**Worked example: density and band gap of crystals that contain oxygen**

Consider the 9 crystals that contain oxygen in the table below, whose density and band gap have been obtained from PBE calculations run in CP2K.

| crystal | structure | density (g/cm³) | band gap (eV) |
|---|---|---|---|
| ZrSi2GeO8 | P3 | 2.5 | 4.343 |
| ZrSi3O8 | C222 | 4.1 | 4.233 |
| Sc3AlO6 | Cm | 3.7 | 3.687 |
| GeSiO3 | Amm2 | 4.1 | 2.751 |
| TiSnO4 | Pmma | 2.3 | 2.572 |
| ZrGePbO6 | P2 | 3.8 | 2.108 |
| VBi2SbO8 | P-1 | 7.6 | 1.213 |
| BaReO3 | cubic perovskite | 9.3 | 0.000 |
| CaOsSO2 | P4/mmm | 6.3 | 0.000 |

The band gap and the density tend to move in opposite directions: where the band gap is larger, the density is usually lower. ZrSi3O8 and TiSnO4 go against this tendency. ZrSi3O8 has the larger band gap (4.233 eV against 2.572 eV), yet its density is higher: 4.1 g/cm³ against 2.3 g/cm³. If we split the table, the 3 crystals that contain germanium come to a mean density of 3.5 g/cm³, and the remaining ones to 5.5 g/cm³. The density ranges from 2.3 g/cm³ for TiSnO4 up to 9.3 g/cm³ for BaReO3.